Listed below are 11 crystals that contain niobium with their net spin moment per atom, density and formation energy, calculated in VASP 6.6.1 at the PBEsol level.

```
crystal                    net moment per atom (μB)  density (g/cm³)  formation energy (eV/atom)
Hf2NbVO8 (Cmm2)                               0.167            7.499                       -3.08
EuNbO3 (cubic perovskite)                     1.357            7.569                       -2.92
TiTaNbVO8 (Pm)                                0.193            6.282                       -2.79
HfNbV2O8 (Pmmm)                               0.242            6.351                       -2.77
Nb2VMoO6 (R3)                                 0.233            6.665                       -2.23
NbFeIr2O8 (Imm2)                              0.057            8.814                       -1.49
TiNb2Co7Mo3 (R3m)                             0.046            9.492                       -0.17
TaNb3Fe12 (Im-3m)                             0.699            9.868                       -0.04
NbCoAgRu (Pmmm)                               0.183           10.638                        0.09
NbCo3Ru2 (P3m1)                               0.516           10.397                        0.19
NbCrPb (P-62m)                                0.672           10.821                        0.57
```

The formation energy and the density tend to rise together: where the formation energy is higher, the density is mostly higher as well. Compared with Hf2NbVO8, TiTaNbVO8 has a higher formation energy (-2.79 eV/atom against -3.08 eV/atom) but a density that is lower (6.282 g/cm³ against 7.499 g/cm³). This pair runs against the tendency.